Calculated values of elastic constant C13, minimum optical phonon frequency, density and maximum zone-centre phonon frequency without LO shift follow for 10 crystals that contain gold. Method: PBEsol. Program: SIESTA.

| crystal | C13 (GPa) | min. optical phonon at Γ (cm⁻¹) | density (g/cm³) | max. phonon at Γ, no LO shift (cm⁻¹) |
|---|---|---|---|---|
| ZnAu3 (R-3m) | 123.87 | 46 | 16.54 | 217.88 |
| CdAuSn2 (P-3m1) | 48.34 | 68 | 9.31 | 178.96 |
| KAu3Se2 (P-3m1) | 18.51 | 41 | 8.41 | 253.65 |
| AgAu2Sn (P4/mmm) | 108.62 | 71 | 13.67 | 161.34 |
| SrZnAu5 (I-4m2) | 78.72 | 34 | 14.03 | 206.83 |
| Mg2AlAuTe4 (I-42m) | 37.36 | 24 | 5.08 | 306.65 |
| AuHg (NiAs type) | 68.02 | 68 | 14.74 | 176.97 |
| NbAu3Te3Se (R3m) | 18.67 | 29 | 7.97 | 263.49 |
| Au3Pd4Sn2 (P-3m1) | 113.55 | 46 | 11.71 | 189.61 |
| LuAuO2 (P6_3/mmc) | 107.50 | 20 | 10.83 | 684.98 |

Of the crystals listed, ZnAu3 has the highest elastic constant C13 (123.87 GPa). The lowest belongs to KAu3Se2 (18.51 GPa). As a rule, though with exceptions, a crystal with a higher elastic constant C13 here also has a higher density. Au3Pd4Sn2 and AuHg are an exception. The elastic constant C13 of Au3Pd4Sn2, 113.55 GPa, exceeds that of AuHg, 68.02 GPa, yet the density of Au3Pd4Sn2 is lower: 11.71 g/cm³ against 14.74 g/cm³. Mg2AlAuTe4 is another exception. It has the higher elastic constant C13 (37.36 GPa against 18.51 GPa for KAu3Se2), yet its density is lower, at 5.08 g/cm³ against 8.41 g/cm³.